**Crystals that contain phosphorus compared by static permittivity and maximum zone-centre phonon frequency without LO shift**

Using VASP 6.6.1 and the PBE method, we computed the static permittivity and maximum zone-centre phonon frequency without LO shift for 8 crystals that contain phosphorus, and the table gathers them in one place.

```
crystal	structure	static relative permittivity	max. phonon at Γ, no LO shift (cm⁻¹)
Al3BP4	P-43m	11.11	563
Al2Ga3AsP4	Imm2	12.36	431
Ca2PI	R-3m	13.02	244
Ca3PCl3	Pm-3m	10.68	260
B2PN	R3m	9.66	971
AlGaInP3	Imm2	12.68	416
Li2TaPO6	R-3	49.83	904
Al3GaAs2P2	Pm	11.79	421
```

No crystal here exceeds B2PN in maximum zone-centre phonon frequency without LO shift, which reaches 971 cm⁻¹, and none falls below Ca2PI, at 244 cm⁻¹. In this table, the maximum zone-centre phonon frequency without LO shift and the static permittivity show no clear relation to each other.